## Summary of work function and density of states near the Fermi level in films with (010) faces

Here we give calculated work function and density of states near the Fermi level for 10 films with (010) faces. All values come from vdW-DF-C09 runs in SIESTA. The structures had been relaxed beforehand with PBE.

| crystal | crystal structure | film | work function (eV) | DOS within 0.2 eV of the Fermi level (states/eV per atom) |
|---|---|---|---|---|
| TiSiGe(010) | Imm2 | 5.2 Å | 4.1 | 0.76 |
| CuAsS(010) | Pnma | 7.7 Å | 5.2 | 0.32 |
| Al2CoCu(010) | Pmc2_1 | 5.1 Å | 4.4 | 0.75 |
| Zr2HfTiN2(010) | Amm2 | 7.7 Å | 2.8 | 0.88 |
| FeHSe2(010) | Pnnm | 5.9 Å | 4.9 | 0.93 |
| ZrGa2(010) | Cmmm | 6.5 Å | 3.8 | 0.38 |
| CoReP(010) | Pnma | 7.6 Å | 5.1 | 0.94 |
| HfVSi4(010) | Amm2 | 7.1 Å | 4.4 | 0.43 |
| HgPd2Pt(010) | C2/m | 7.3 Å | 4.5 | 1.08 |
| TiTaO4(010) | Cmmm | 10.2 Å | 4.3 | 0.44 |

In this set, the density of states near the Fermi level is highest for HgPd2Pt(010) (1.08 states/eV per atom) and lowest for CuAsS(010) (0.32 states/eV per atom). Here the density of states near the Fermi level does not follow the work function in any obvious way.